For 12 films with (001) faces that contain bromine, the table gives mean nearest-neighbour distance and minimum direct gap as calculated with PBEsol in VASP.

```
crystal         crystal structure                     film  mean nearest-neighbour distance (Å)  minimum direct gap (eV)
KBrO4(001)                 I4_1/a                    9.8 Å                                 1.83                    3.287
Li3Cu2Br5(001)                  –  14 Å, Cu at the surface                                 2.57                    1.688
LiBr(001)                       –  14 Å, Li at the surface                                 2.65                    4.951
Na2Li3Br5(001)                  –  14 Å, Na at the surface                                 2.70                    4.692
Li3Ag2Br5(001)                  –  14 Å, Ag at the surface                                 2.71                    2.865
MgInBr3(001)                 Pnma                    7.6 Å                                 2.71                    3.319
Na5Br2Cl3(001)               C2/m                   12.8 Å                                 2.76                    4.484
AgBr(001)               rock salt                   14.2 Å                                 2.80                    2.165
NaBr(001)               rock salt                   11.9 Å                                 2.93                    4.221
CsSrBr3(001)                 Pnma                    8.1 Å                                 3.06                    4.166
RbBr(001)               rock salt                   10.2 Å                                 3.40                    4.271
CsBr(001)               rock salt                    7.2 Å                                 3.52                    4.340
```

Of all entries, CsBr(001) has the largest mean nearest-neighbour distance (3.52 Å) and KBrO4(001) the smallest (1.83 Å). Here the minimum direct gap says little about the mean nearest-neighbour distance. The minimum direct gap hardly differs between KBrO4(001) (3.287 eV) and MgInBr3(001) (3.319 eV), while the mean nearest-neighbour distance does (1.83 Å against 2.71 Å).